The table gives calculated values of the band gaps for 11 crystals that contain sulfur. The calculations were done in GPAW with local orbitals with PBE+D3(BJ). The mean atomic mass is included for comparison. It is found from the formula rather than from the calculations.

```
crystal,structure,band gap (eV),mean atomic mass (u)
CuS2,Pa-3,0.00,43
Ga2Tl2SeS3,P3m1,0.00,90
K2Ga2SeS3,P3m1,0.00,49
Sn2SeS3,Pmc2_1,0.74,69
Sb2Te2S,R3m,0.45,106
Se2S,C2,0.93,63
SnSeS,P1,0.71,77
Ga2In2SeS3,P3m1,0.75,68
Sn2TeSe2S,P2/m,0.00,93
CuS2,Pnnm,0.00,43
In2SeS,P-3m1,0.56,85
```

For this set of crystals, the band gap does not follow the mean atomic mass in any obvious way.